For 11 crystals of space group Pm, density of states near the Fermi level, volume per atom and formation energy were calculated with PBEsol using VASP and are tabulated below.

| crystal | DOS within 0.2 eV of the Fermi level (states/eV per atom) | volume per atom (Å³) | formation energy (eV/atom) |
|---|---|---|---|
| Si3GeSnC3 | 0.19 | 15.03 | 0.435 |
| NaHfAl4 | 0.50 | 18.73 | 0.041 |
| AgPt | 0.60 | 15.62 | -0.007 |
| Ag4AuPdSn2 | 0.31 | 17.68 | -0.148 |
| Fe2CoPdB4 | 0.49 | 8.26 | -0.320 |
| Al6Cu3Pt | 0.27 | 14.94 | -0.386 |
| Zn3Ni4Si3 | 0.26 | 12.55 | -0.424 |
| Ti2NbNi2Si3 | 0.86 | 13.72 | -0.477 |
| Co2NiPd3Si3 | 0.68 | 12.41 | -0.566 |
| CoPt3Si4 | 0.27 | 13.96 | -0.739 |
| Ti3VO6 | 0.45 | 10.42 | -2.803 |

The formation energy is highest for Si3GeSnC3 (0.435 eV/atom) and lowest for Ti3VO6 (-2.803 eV/atom). Where the formation energy is higher, the volume per atom is mostly larger as well. Fe2CoPdB4 is an exception: its formation energy is higher than that of CoPt3Si4 (-0.320 eV/atom against -0.739 eV/atom), yet its volume per atom is smaller (8.26 Å³ against 13.96 Å³).